Computed density and mean nearest-neighbour distance of crystals of space group F-43m

I ran WC calculations in SIESTA 5.4.2 for 8 crystals of space group F-43m, and the table gives the density and mean nearest-neighbour distance that came out of them. I did not calculate the mean atomic mass. It comes directly from the chemical formula.

| crystal | density (g/cm³) | mean atomic mass (u) | mean nearest-neighbour distance (Å) |
|---|---|---|---|
| HgSO4 | 3.218 | 49.44 | 1.61 |
| KLaHfTiO6 | 6.560 | 50.04 | 2.13 |
| Sc2InPd | 6.829 | 77.79 | 2.91 |
| SrHfTiPbO6 | 7.927 | 61.72 | 2.14 |
| Ni2CuSn | 9.658 | 74.91 | 2.56 |
| Ni2AgSn | 9.870 | 85.99 | 2.66 |
| InCu4Bi | 10.214 | 96.33 | 2.69 |
| Ni2AuSn | 12.246 | 108.27 | 2.67 |

The density ranges from 3.218 g/cm³ for HgSO4 to 12.246 g/cm³ for Ni2AuSn. A higher density usually goes with a higher mean atomic mass here. Compare SrHfTiPbO6 with Sc2InPd. Although SrHfTiPbO6 has the higher density, 7.927 g/cm³ against 6.829 g/cm³, its mean atomic mass of 61.72 u is lower than that of Sc2InPd, 77.79 u. The volume per atom explains why Sc2InPd is less dense than SrHfTiPbO6 despite its heavier atoms. It is 18.91 Å³ for Sc2InPd but only 12.93 Å³ for SrHfTiPbO6.